## Computed volume per atom, formation energy and density of crystals of space group I-4 that contain oxygen

For each of 7 crystals of space group I-4 that contain oxygen, the table gives the volume per atom, formation energy and density as calculated with MACE-MPA-0 in MACE.

| crystal | volume per atom (Å³) | formation energy (eV/atom) | density (g/cm³) |
|---|---|---|---|
| BaZrHfPbO6 | 14.77 | -3.053 | 7.98 |
| ZrHfSn2O8 | 11.79 | -2.640 | 7.45 |
| ZrHfTi2O8 | 11.05 | -3.387 | 6.18 |
| LaScTaNbO8 | 12.94 | -3.229 | 6.26 |
| SnSiO4 | 18.60 | -2.220 | 3.14 |
| BaSrRuPbO6 | 15.30 | -1.876 | 6.83 |
| BaSrAgSbO6 | 14.88 | -1.836 | 6.14 |

Where the formation energy is higher, the volume per atom is mostly larger too. An exception to this is BaSrAgSbO6. Its formation energy (-1.836 eV/atom) is higher than that of SnSiO4 (-2.220 eV/atom), yet its volume per atom (14.88 Å³) is smaller than the 18.60 Å³ of SnSiO4. The 3 crystals that contain zirconium have a mean formation energy of -3.027 eV/atom, the others a mean of -2.290 eV/atom.